Band gap, electron affinity and ionisation energy of films that contain oxygen

The table below lists the band gap, electron affinity and ionisation energy of 11 films that contain oxygen, calculated with TPSS in VASP. Before these calculations, the structures had been relaxed with a different method, PBEsol.

```
crystal,crystal structure,film,band gap (eV),electron affinity (eV),ionisation energy (eV)
AlHO2(010),Pnma,7.1 Å,4.18,2.311,6.496
AlCoO3(0001),R-3,4.3 Å,1.40,2.605,4.005
TiSiN2O(010),Cc,5.8 Å,2.04,3.167,5.211
HfTiO4(010),P2_12_12,10.1 Å,2.99,3.769,6.754
Na3AgO2(111),–,"13 Å, Ag at the surface",0.26,3.959,4.219
SiGeO4(100),P2_1,4.4 Å,4.32,4.104,8.429
AlPO4(100),I-4,10.1 Å,4.28,4.163,8.439
AlGaO3(11-20),R3m,6.2 Å,2.56,4.245,6.804
Zr2SO3(100),–,"10 Å, S at the surface",1.53,5.132,6.661
Ti2SO3(001),–,"9 Å, S at the surface",2.08,5.169,7.252
SnSiO4(100),Pmn2_1,5.9 Å,1.59,5.962,7.554
```

There is a clear tendency in the table. Crystals whose ionisation energy is higher usually have a band gap that is larger. An exception is SnSiO4(100): its ionisation energy is higher than that of AlHO2(010) (7.554 eV against 6.496 eV), yet its band gap is smaller (1.59 eV against 4.18 eV). The band gap ranges from 0.26 eV for Na3AgO2(111) up to 4.32 eV for SiGeO4(100).